## Mean nearest-neighbour distance and surface energy computed for a set of films with (11-20) faces

The table lists the mean nearest-neighbour distance and surface energy of 10 films with (11-20) faces, calculated with SevenNet-0 in SevenNet 0.13.0.

```
crystal           crystal structure    film  mean nearest-neighbour distance (Å)  surface energy (J/m²)
Li2ClF(11-20)                  P3m1  10.7 Å                               1.9787                   0.04
Al5AsP2N2(11-20)                R3m   3.6 Å                               2.1075                   0.29
Al3Ga2Sb5(11-20)                R3m   4.4 Å                               2.6376                   0.33
MgZnSeS(11-20)                 P3m1  10.0 Å                               2.4026                   0.43
PdSb(11-20)               NiAs type   6.1 Å                               2.6796                   0.60
LaNi2Si(11-20)                 R-3m   8.0 Å                               2.4290                   0.98
ScAlO3(11-20)                   R3c  10.1 Å                               1.9044                   1.40
FePd(11-20)                    R-3m   5.4 Å                               2.5430                   2.09
ZrHfTiN3(11-20)                P3m1   7.8 Å                               2.1025                   2.25
RuMo(11-20)                 WC type   4.1 Å                               2.5027                   2.61
```

In these results, mean nearest-neighbour distance and surface energy did not appear to be related in any clear way. Of all entries, the mean nearest-neighbour distance of PdSb(11-20) was largest (2.6796 Å), and that of ScAlO3(11-20) was smallest (1.9044 Å). Although Al5AsP2N2(11-20) and ZrHfTiN3(11-20) were nearly matched in mean nearest-neighbour distance (2.1075 Å against 2.1025 Å), the surface energy came out at 0.29 J/m² for Al5AsP2N2(11-20) and 2.25 J/m² for ZrHfTiN3(11-20).